The following table brings together 10 films with (110) faces, with ionisation energy, minimum direct gap and electron affinity for each, as calculated with PBEsol in the program CP2K. The structures themselves were not optimized in this step but had already been relaxed with PBE.

| crystal | crystal structure | film | ionisation energy (eV) | minimum direct gap (eV) | electron affinity (eV) |
|---|---|---|---|---|---|
| In2AsP(110) | I-42d | 4.3 Å | 5.245 | 1.73 | 3.6 |
| CsH(110) | CsCl type | 13.6 Å | 2.780 | 2.47 | 0.6 |
| InP(110) | zinc blende | 8.4 Å | 5.378 | 1.20 | 4.2 |
| LiInTe2(110) | I-42d | 6.9 Å | 5.435 | 1.60 | 3.8 |
| InAlN2(110) | I-42d | 5.0 Å | 5.063 | 0.68 | 4.5 |
| MgZnCd2S2O2(110) | Amm2 | 8.7 Å | 5.595 | 1.17 | 4.4 |
| SiO2(110) | C222_1 | 13.1 Å | 6.528 | 1.49 | 5.0 |
| AgIO4(110) | I-42m | 7.4 Å | 6.742 | 0.91 | 6.1 |
| BN(110) | zinc blende | 7.7 Å | 6.590 | 2.98 | 4.2 |
| AgBiO2(110) | Pmc2_1 | 10.6 Å | 4.339 | 1.64 | 2.9 |

The highest ionisation energy in the table belongs to AgIO4(110), at 6.742 eV, while CsH(110) sits at the other end with 2.780 eV. Broadly speaking, a larger electron affinity goes hand in hand with a higher ionisation energy in this table. The comparison between InAlN2(110) and LiInTe2(110) breaks the pattern. The electron affinity is 4.5 eV for InAlN2(110) and 3.8 eV for LiInTe2(110), but the ionisation energy of InAlN2(110), 5.063 eV, is lower than the 5.435 eV found for LiInTe2(110).